The table lists distance to the site's neighbours and change in volume per atom for 16 point defects in crystals that contain silicon. We compute every value with LDA, running SIESTA.

```
crystal,crystal structure,defect,mean distance to neighbours (Å),change in volume (%)
NiSi,P2_13,6.25% Al,2.50,2.5
Mg2Si,antifluorite,"N-doped, cell of 24 atoms",2.67,-2.9
NiSi2,fluorite,"Pt-doped, cell of 24 atoms",2.44,3.1
ScTaSi2O8,I-4m2,25% Al,1.73,1.9
SiO2,rutile,25% N,1.80,3.6
Si2GeSn,Pmm2,"Ga-doped, −2.4% biaxial strain in the (001) plane, cell of 32 atoms",2.47,0.3
Si3Ge5,P3m1,16.7% Sb,2.68,5.3
SiSn,Imm2,"6.67% Bi, −1.2% biaxial strain in the (001) plane",2.79,0.8
CoSi,P2_13,12.5% Al,2.54,4.3
Si6SnC,P-42m,16.7% In,2.55,6.7
SiC,P6_3mc,25% Ni,1.89,-0.4
Si3C,R-3m,4.17% P,2.00,0.3
SiP2,Pa-3,"B-doped, cell of 24 atoms",2.09,-1.8
Si3N4,P6_3/m,12.5% C,1.83,2.7
Si5Ge4Sn3,P3m1,11.1% Ga,2.43,-1.5
Si,diamond,3.12% P,2.33,-0.9
```

The change in volume per atom runs from -2.9 % for N-doped Mg2Si up to 6.7 % for Si6SnC with 16.7% In. Sorting by distance to the site's neighbours doesn't sort the crystals by change in volume per atom in any clear way.